# Results for films with (010) faces that contain oxygen: minimum direct gap, ionisation energy and electron affinity

The values below were calculated, not measured. They cover minimum direct gap, ionisation energy and electron affinity for 10 films with (010) faces that contain oxygen and were obtained with PBE in GPAW 26.7.0. The crystal structures had been relaxed with PBEsol beforehand.

| crystal | crystal structure | film | minimum direct gap (eV) | ionisation energy (eV) | electron affinity (eV) |
|---|---|---|---|---|---|
| Au2O3(010) | Fdd2 | 12.8 Å | 0.3 | 6.052 | 5.80 |
| GeSnO4(010) | Cmmm | 13.1 Å | 1.1 | 7.410 | 6.41 |
| Zn3CdO4(010) | Cm | 6.6 Å | 1.2 | 5.999 | 4.82 |
| V2SO4(010) | – | 12 Å, S at the surface | 1.3 | 6.603 | 5.58 |
| HfO2(010) | – | 8 Å, Hf at the surface | 1.8 | 3.667 | 1.84 |
| TiSnO4(010) | Cmmm | 13.3 Å | 1.9 | 7.293 | 5.37 |
| Nb2O5(010) | Pmmn | 12.9 Å | 2.1 | 5.767 | 4.72 |
| SiGeO4(010) | Cmmm | 15.3 Å | 2.4 | 7.651 | 5.33 |
| ZrHfO4(010) | Pmmn | 7.1 Å | 3.6 | 5.767 | 2.26 |
| LiLa2TaO6(010) | P2_1/c | 11.5 Å | 3.6 | 5.569 | 2.05 |

At the top of the range in ionisation energy stood SiGeO4(010) with 7.651 eV, and at the bottom HfO2(010) with 3.667 eV. In most pairs of crystals, the one with the higher ionisation energy also had the larger electron affinity. Against this tendency, SiGeO4(010) had a higher ionisation energy than Au2O3(010) (7.651 eV and 6.052 eV) but a smaller electron affinity (5.33 eV and 5.80 eV).